### Data brief: minimum direct gaps of crystals that contain tellurium

The minimum direct gaps of 10 crystals that contain tellurium were computed at the HSE06 level with VASP. The table below gives the results. All structures were taken from prior relaxations with PBE. The mean atomic masses were derived from the formulas alone.

| crystal | structure | mean atomic mass (u) | minimum direct gap (eV) |
|---|---|---|---|
| LaAgTeO | P3m1 | 97.6 | 0.4 |
| Mg6TeSe5 | P3m1 | 55.7 | 2.4 |
| ScAgTeS | P1 | 78.1 | 2.0 |
| MgTe2 | Pa-3 | 93.2 | 1.9 |
| MgZn2HgTe4 | P-4m2 | 108.3 | 1.5 |
| Zn3Te2S | I-4m2 | 80.6 | 1.9 |
| CdHgTeSe | R3m | 129.9 | 0.3 |
| Zn6TeSe5 | P3m1 | 76.2 | 1.4 |
| La4Te3N2 | Pnnm | 107.4 | 1.3 |
| MgZnTe2 | Cmmm | 86.2 | 2.4 |

Where the mean atomic mass was higher, the minimum direct gap was usually smaller. MgZnTe2 and Zn6TeSe5 went against this tendency. MgZnTe2 had the higher mean atomic mass (86.2 u against 76.2 u), yet its minimum direct gap (2.4 eV) was larger than that of Zn6TeSe5 (1.4 eV).

MgZn2HgTe4 and LaAgTeO did not follow the tendency either. Although MgZn2HgTe4 had the higher mean atomic mass, 108.3 u to 97.6 u, its minimum direct gap of 1.5 eV was larger than the 0.4 eV found for LaAgTeO. The mean minimum direct gap was 2.0 eV for the 4 crystals that contain magnesium and 1.2 eV for all other entries.